Overview of minimum optical phonon frequency and maximum zone-centre phonon frequency without LO shift for crystals of space group Amm2

Below are 10 crystals of space group Amm2 with their minimum optical phonon frequency and maximum zone-centre phonon frequency without LO shift, as calculated in MACE with MACE-MPA-0+D3(BJ). The mean atomic mass is not a calculated result. It follows directly from the formula.

```
crystal     mean atomic mass (u)  min. optical phonon at Γ (cm⁻¹)  max. phonon at Γ, no LO shift (cm⁻¹)
Ba2TaBiO6                   76.1                             26.6                                   753
HfTiPb2O6                   73.7                             17.4                                   708
KHf2TiO6                    54.0                            −72.3                                   770
BaTi2PbO6                   53.6                             34.1                                   682
Ba3Ti2SnO9                  51.4                             85.2                                   701
Sr2ZrSnO6                   48.1                             22.0                                   762
KLaRu2O6                    47.6                             94.4                                   606
KYZr2O6                     40.6                            −68.0                                   786
KYTi2O6                     32.0                            −63.3                                   801
Al2GaBN4                    23.8                           −172.1                                  1118
```

There is a rough trend that the minimum optical phonon frequency is lower where the maximum zone-centre phonon frequency without LO shift is higher. KYTi2O6 and KHf2TiO6 go the other way. Although the maximum zone-centre phonon frequency without LO shift of KYTi2O6 (801 cm⁻¹) is higher than that of KHf2TiO6 (770 cm⁻¹), the minimum optical phonon frequency of KYTi2O6 (−63.3 cm⁻¹) is higher than that of KHf2TiO6 (−72.3 cm⁻¹). Averaged over the 3 crystals that contain barium, the minimum optical phonon frequency is 48.6 cm⁻¹. For the rest it is −34.6 cm⁻¹.

If you see a negative frequency in the phonon table, that is an imaginary mode, and it means the structure is not stable in the form given here.